This section reports lattice parameter a and lattice parameter b of 9 crystals of space group P2/m that contain sulfur, computed with r2SCAN+rVV10 in VASP.

```
crystal    a (Å)  b (Å)
Al2Si2TeS  6.619  3.857
HfSnSe2S2  6.113  3.715
GeSnSe2S2  6.113  3.631
HfPtSe2S2  6.070  3.663
HfPtS4     5.799  3.593
HfPdS4     5.726  3.587
TiPtS4     5.681  3.489
MoSnS4     5.622  3.457
PtWS4      5.439  3.413
```

The lattice parameter a ranges from 5.439 Å for PtWS4 to 6.619 Å for Al2Si2TeS. The lattice parameter b and the lattice parameter a broadly rise together: a larger lattice parameter b usually comes with a larger lattice parameter a. A counterexample is HfPtSe2S2 against GeSnSe2S2: its lattice parameter b is larger (3.663 Å against 3.631 Å), but its lattice parameter a of 6.070 Å is smaller than the 6.113 Å of GeSnSe2S2.